This table covers 17 single layers. For each it gives electron affinity and ionisation energy, as calculated with RPBE using GPAW. The crystal structures used here were relaxed beforehand with PBEsol.

| crystal | electron affinity (eV) | ionisation energy (eV) |
|---|---|---|
| ZrSnS4 | 6.146 | 6.402 |
| ZrMoS4 | 6.066 | 6.090 |
| TiSn2S6 | 5.641 | 6.310 |
| ZrMo2O8 | 5.502 | 8.522 |
| Hf2SnS6 | 5.281 | 6.451 |
| ZrPtSn2S8 | 5.218 | 6.397 |
| SnSeS | 4.992 | 6.046 |
| PtSnS4 | 4.705 | 6.007 |
| Hf2SnO6 | 4.246 | 7.862 |
| Sb2Se3 | 4.199 | 5.027 |
| Sb2Te3 | 3.917 | 4.705 |
| Mo2SeS3 | 3.914 | 5.623 |
| Sn4SeS3 | 3.103 | 4.249 |
| Al3BN4 | 1.814 | 5.220 |
| AlBN2 | 1.114 | 5.223 |
| BN | 0.955 | 5.618 |
| AlB3N4 | 0.834 | 5.406 |

Most pairs of crystals follow one pattern. The one with the larger electron affinity also has the higher ionisation energy. Not every pair fits. For ZrMoS4 the electron affinity is 6.066 eV, for Hf2SnO6 it is 4.246 eV, so ZrMoS4 has the larger electron affinity. Its ionisation energy, 6.090 eV, is still lower than that of Hf2SnO6, 7.862 eV. The ionisation energy ranges from 4.249 eV for Sn4SeS3 to 8.522 eV for ZrMo2O8.